The table below lists the calculated density, minimum optical phonon frequency and formation energy of 8 crystals of two elements. All values were obtained with revPBE in GPAW.

| crystal | density (g/cm³) | min. optical phonon at Γ (cm⁻¹) | formation energy (eV/atom) |
|---|---|---|---|
| ZrO2 (P4_2/nmc) | 5.842 | 54.2 | -3.24 |
| HfO2 (fluorite) | 10.415 | 231.6 | -3.20 |
| ZrO2 (fluorite) | 6.077 | 210.7 | -3.20 |
| NbP (I4_1md) | 6.378 | 178.3 | -1.01 |
| Al2Ru (I4/mmm) | 6.025 | 240.7 | -0.65 |
| Mg2Pt (antifluorite) | 6.393 | 187.4 | -0.61 |
| Al2Mo (I4/mmm) | 5.298 | 236.7 | -0.09 |
| CuRu (P4/mmm) | 10.236 | 147.1 | 0.37 |

The minimum optical phonon frequency ranges from 54.2 cm⁻¹ for ZrO2 (P4_2/nmc) to 240.7 cm⁻¹ for Al2Ru. In this table, the density and the minimum optical phonon frequency show no clear relation to each other. Similar densities of 10.415 g/cm³ and 10.236 g/cm³ conceal a clear difference in minimum optical phonon frequency between HfO2 and CuRu: 231.6 cm⁻¹ compared with 147.1 cm⁻¹.